## Point defects in crystals that contain rhenium: change in volume per atom, distance to the site's neighbours and density of states near the Fermi level

Below are 7 point defects in crystals that contain rhenium with their change in volume per atom, distance to the site's neighbours and density of states near the Fermi level, each calculated with PBEsol using VASP.

| crystal | crystal structure | defect | change in volume (%) | mean distance to neighbours (Å) | DOS within 0.4 eV of the Fermi level (states/eV per atom) |
|---|---|---|---|---|---|
| ReSi | P2_13 | Cd-doped, cell of 32 atoms | 1.3 | 2.79 | 0.6 |
| Re3N | Amm2 | Sn-doped, +3% biaxial strain in the (11-20) plane, cell of 32 atoms | 0.4 | 2.86 | 0.5 |
| ReSnTe2S2 | Imm2 | 8.33% As | 0.6 | 2.60 | 0.4 |
| ReMoTe2S2 | Imm2 | 12.5% As | −0.8 | 2.63 | 0.4 |
| ReMoO6 | P4mm | 16.7% F | 2.2 | 1.94 | 0.3 |
| ReB2 | P6_3/mmc | Al-doped, cell of 24 atoms | 4.2 | 2.03 | 0.2 |
| Re3MoTe4S4 | R3m | Br-doped, cell of 24 atoms | 0.6 | 2.51 | 0.2 |

The distance to the site's neighbours ranges from 1.94 Å for ReMoO6 with 16.7% F to 2.86 Å for Sn-doped Re3N. Density of states near the Fermi level and distance to the site's neighbours mostly rise together here. ReMoO6 with 16.7% F runs against this: its density of states near the Fermi level is higher than that of Br-doped Re3MoTe4S4 (0.3 states/eV per atom against 0.2 states/eV per atom), but its distance to the site's neighbours is smaller (1.94 Å against 2.51 Å).